# Calculated lattice parameter a, density and formation energy of crystals of space group R3m that contain selenium

The table lists the lattice parameter a, density and formation energy of 19 crystals of space group R3m that contain selenium, calculated with vdW-DF-C09 in SIESTA 5.4.2. Values of the mean atomic mass follow from the composition and were not obtained from the calculations.

| crystal | mean atomic mass (u) | a (Å) | density (g/cm³) | formation energy (eV/atom) |
|---|---|---|---|---|
| Zn5SeS4 | 53.41 | 3.855 | 4.352 | -0.837 |
| AlInTeSe2 | 85.47 | 3.876 | 5.638 | -0.543 |
| GeSb2Se4 | 90.29 | 4.027 | 5.784 | -0.283 |
| ScSbTe2Se | 100.18 | 4.091 | 5.823 | -0.819 |
| InSb3Se6 | 95.39 | 4.057 | 5.973 | -0.363 |
| InGeSbSe4 | 89.30 | 3.888 | 5.974 | -0.211 |
| InSbTeSe2 | 104.42 | 4.148 | 6.176 | -0.318 |
| Sb2Te2Se | 115.54 | 4.255 | 6.263 | -0.179 |
| GaSbTe2Se | 105.13 | 4.079 | 6.336 | -0.239 |
| InSbTe2Se | 114.15 | 4.212 | 6.363 | -0.272 |
| CoCuSeO | 54.36 | 3.182 | 6.488 | -0.349 |
| GeBiSbSe4 | 102.75 | 3.984 | 6.731 | -0.104 |
| InBiTeSe2 | 121.87 | 4.190 | 6.991 | -0.381 |
| BiSbTe2Se | 132.98 | 4.276 | 7.005 | -0.261 |
| GeBi2Te3Se | 136.05 | 4.290 | 7.292 | -0.254 |
| CdPbSeS | 107.66 | 4.101 | 7.363 | -0.608 |
| CoPdSeO | 65.08 | 3.103 | 7.751 | -0.370 |
| SnPb4TeSe4 | 139.10 | 4.382 | 7.775 | -0.553 |
| Hg4SnTeSe4 | 136.46 | 4.125 | 9.227 | -0.291 |

Crystals with a higher mean atomic mass mostly also have a larger lattice parameter a. The trend is broken by Hg4SnTeSe4 and Sb2Te2Se. With 136.46 u, Hg4SnTeSe4 has a higher mean atomic mass than Sb2Te2Se with 115.54 u, but the lattice parameter a of Hg4SnTeSe4 (4.125 Å) is smaller than that of Sb2Te2Se (4.255 Å). GeBiSbSe4 and InSb3Se6 also deviate from the trend: GeBiSbSe4 has the higher mean atomic mass (102.75 u against 95.39 u), but its lattice parameter a is smaller (3.984 Å against 4.057 Å). Of the crystals in the table, 11 contain tellurium. Their mean lattice parameter a is 4.175 Å, while that of the others is 3.775 Å. With 4.382 Å, SnPb4TeSe4 has the largest lattice parameter a in the table, while CoPdSeO has the smallest, 3.103 Å. Not all of these crystals are necessarily possible to make, and this is not shown by calculations of this kind. Some exist only on paper.